## Minimum direct gaps of crystals that contain silver

The minimum direct gaps of 6 crystals that contain silver were calculated with WC, using Quantum ESPRESSO, and are collected in the table. Geometries were taken from a prior relaxation with PBE. The mean atomic mass requires no calculation, since it is fixed by the chemical formula.

```
crystal,structure,mean atomic mass (u),minimum direct gap (eV)
CuAg2TeS3I,Cm,78.7,0.6
Ta4AgBiO12,P-1,68.5,2.6
CuAgS,Cmcm,67.8,0.2
Ag2CO3,C2/c,46.0,1.6
V4AgBiO12,P-1,39.6,1.5
V4Ag2O11,C2/m,35.0,0.9
```

Ta4AgBiO12 has the largest minimum direct gap in the table (2.6 eV), and CuAgS the smallest minimum direct gap (0.2 eV). The table reveals no consistent connection between mean atomic mass and minimum direct gap.